# Minimum direct gap and formation energy of crystals that contain gallium

I calculated the minimum direct gap and formation energy of 13 crystals that contain gallium with r2SCAN in the unnamed code, and the table below lists the results.

```
crystal     structure  minimum direct gap (eV)  formation energy (eV/atom)
GaB2As3          P3m1                      0.8                       −0.03
GaIn2BP4           Pm                      0.5                       −0.16
Ga2GeTe         I-42d                      0.7                       −0.24
Al4GaSb5          R3m                      1.0                       −0.26
Ga2In2As3P        R3m                      0.4                       −0.40
Ga2InP3          Imm2                      1.7                       −0.46
AlGa2InP4        Amm2                      1.7                       −0.52
AlGa3PN3           Cm                      0.5                       −0.59
HfZnGa2N4       I-42m                      3.1                       −0.82
Y2AlGaN4         P3m1                      2.0                       −1.20
Ga2CdO4           I-4                      2.4                       −1.79
AlGaO3            R32                      5.1                       −2.68
Ba2Al3GaO8         P3                      4.5                       −3.10
```

Crystals with a larger minimum direct gap mostly have a lower formation energy, though not without exceptions. An exception I find is GaB2As3, whose minimum direct gap (0.8 eV) is larger than that of Ga2In2As3P (0.4 eV) while its formation energy (−0.03 eV/atom) is higher than that of Ga2In2As3P (−0.40 eV/atom). The largest minimum direct gap here belongs to AlGaO3, at 5.1 eV. At the other end is Ga2In2As3P, with 0.4 eV.